The ionisation energy and electron affinity of films with (001) faces from calculations

For 9 films with (001) faces, we compute the ionisation energy and electron affinity with WC, using SIESTA, and collect the results in the table below. We first relax all structures with PBE and then carry out the calculations on them.

\begin{tabular}{lrrrr}
\hline
crystal & crystal structure & film & ionisation energy (eV) & electron affinity (eV) \\
\hline
YN(001) & rock salt & 12.3 Å & 2.949 & 2.81 \\
SrCuO2(001) & Cmcm & 8.0 Å & 3.668 & 3.14 \\
Mg2ZnO3(001) & Immm & 9.1 Å & 4.208 & 2.75 \\
In2WO6(001) & P4\_2/mnm & 14.5 Å & 4.636 & 3.53 \\
K2Au2GeSe4(001) & Fddd & 11.8 Å & 4.743 & 3.24 \\
Na4SnS4(001) & P-42\_1c & 14.0 Å & 5.718 & 3.70 \\
TiO2(001) & Pnma & 9.1 Å & 6.250 & 3.85 \\
CrO2(001) & P4\_2/mnm & 4.4 Å & 6.427 & 5.84 \\
ZnSnO3(001) & C2/m & 7.6 Å & 7.557 & 5.91 \\
\hline
\end{tabular}

Of all the crystals here, ZnSnO3(001) shows the largest electron affinity, at 5.91 eV, while Mg2ZnO3(001) shows the smallest electron affinity, at 2.75 eV. The ionisation energy and the electron affinity mostly rise together: a higher ionisation energy usually comes with a larger electron affinity. Mg2ZnO3(001) does not follow this trend. Its ionisation energy is higher than that of YN(001) (4.208 eV against 2.949 eV), but its electron affinity is smaller (2.75 eV against 2.81 eV).